**Density and elastic constant C11 in crystals of space group P4mm**

For 7 crystals of space group P4mm I computed the density and elastic constant C11 using LDA as implemented in VASP. The values are collected below.

```
crystal,density (g/cm³),C11 (GPa)
HfCrW2N2,15.13,558
FeCoNiPt,13.15,469
Sr2HfTiO6,6.59,331
NaTi2BiO6,6.02,274
CoNiSiGe,7.82,214
BaCaCl2F2,4.23,98
CsKHI,3.18,20
```

The highest elastic constant C11 here belongs to HfCrW2N2, at 558 GPa. At the other end is CsKHI, with 20 GPa. Crystals with a higher density mostly have a higher elastic constant C11 as well, though not without exceptions. CoNiSiGe does not fit this: its density is higher than that of Sr2HfTiO6 (7.82 g/cm³ against 6.59 g/cm³), yet its elastic constant C11 is lower (214 GPa against 331 GPa).